Density of states near the Fermi level and Fermi velocity across a set of crystals of space group P4/mmm

The table summarizes PBE results from GPAW for the density of states near the Fermi level and Fermi velocity of 9 crystals of space group P4/mmm. We used crystal structures relaxed earlier with PBEsol. Only the mean atomic mass is not computed here. It is fixed by the formula of each crystal.

```json
[
  {"crystal": "TaMo3", "DOS within 0.2 eV of the Fermi level (states/eV per atom)": 0.50, "mean Fermi velocity (×10⁵ m/s)": 6.83, "mean atomic mass (u)": 117},
  {"crystal": "HgPbTeSe", "DOS within 0.2 eV of the Fermi level (states/eV per atom)": 0.26, "mean Fermi velocity (×10⁵ m/s)": 6.60, "mean atomic mass (u)": 154},
  {"crystal": "Al2CuRu", "DOS within 0.2 eV of the Fermi level (states/eV per atom)": 0.30, "mean Fermi velocity (×10⁵ m/s)": 6.60, "mean atomic mass (u)": 55},
  {"crystal": "HfCrCN", "DOS within 0.2 eV of the Fermi level (states/eV per atom)": 0.44, "mean Fermi velocity (×10⁵ m/s)": 4.02, "mean atomic mass (u)": 64},
  {"crystal": "ZrCrCN", "DOS within 0.2 eV of the Fermi level (states/eV per atom)": 0.45, "mean Fermi velocity (×10⁵ m/s)": 4.01, "mean atomic mass (u)": 42},
  {"crystal": "NiCu", "DOS within 0.2 eV of the Fermi level (states/eV per atom)": 0.91, "mean Fermi velocity (×10⁵ m/s)": 2.98, "mean atomic mass (u)": 61},
  {"crystal": "TiCrCN", "DOS within 0.2 eV of the Fermi level (states/eV per atom)": 0.71, "mean Fermi velocity (×10⁵ m/s)": 2.93, "mean atomic mass (u)": 31},
  {"crystal": "TiGaCo2", "DOS within 0.2 eV of the Fermi level (states/eV per atom)": 0.70, "mean Fermi velocity (×10⁵ m/s)": 2.71, "mean atomic mass (u)": 59},
  {"crystal": "FeSi2", "DOS within 0.2 eV of the Fermi level (states/eV per atom)": 0.36, "mean Fermi velocity (×10⁵ m/s)": 2.40, "mean atomic mass (u)": 37}
]
```

The Fermi velocity spans from 2.40 ×10⁵ m/s for FeSi2 up to 6.83 ×10⁵ m/s for TaMo3. The mean atomic mass and the Fermi velocity tend to rise together, with a higher mean atomic mass generally accompanied by a higher Fermi velocity. Still, there are departures from the trend, such as NiCu and Al2CuRu. Here NiCu has the higher mean atomic mass, at 61 u against 55 u, while its Fermi velocity is lower, at 2.98 ×10⁵ m/s against 6.60 ×10⁵ m/s.